**Crystals that contain fluorine: net spin moment per atom and band gap on the k-point mesh**

We calculate the net spin moment per atom and band gap on the k-point mesh of 9 crystals that contain fluorine with r2SCAN, running VASP 6.6.1, and collect the results in this table. Before these calculations, we relax all crystal structures with PBE+U. Gaps under 0.1 eV are given as zero. The formula alone fixes the mean atomic mass, so this column is not a calculated result.

```
crystal	net moment per atom (μB)	mean atomic mass (u)	gap on the k-point mesh (eV)
LiMnCuF4 (Imma)	0.714	28.8	1.51
K2MnZnF7 (Imma)	0.364	30.1	0.62
NaTiNiF6 (P321)	0.111	27.1	0.52
LiTl2CoF6 (C2/c)	0.000	58.9	0.96
RbNaVF6 (Imma)	0.000	30.4	0.82
BaSrCoF6 (Aea2)	0.333	44.2	1.98
Rb4MnPd3F12 (Cmmm)	0.259	47.2	0.00
KNaCrF6 (P6_3mc)	0.223	25.3	0.69
CoHg2F6 (Pnnm)	0.336	63.8	0.00
```

With net spin moments per atom of 0.333 μB and 0.336 μB, BaSrCoF6 and CoHg2F6 are almost alike in this respect. Their mean atomic masses, 44.2 u and 63.8 u, are not. The mean atomic mass varies without any clear dependence on the net spin moment per atom. Averaged over the 3 crystals that contain manganese, the net spin moment per atom comes to 0.446 μB. The other crystals give a mean of 0.167 μB.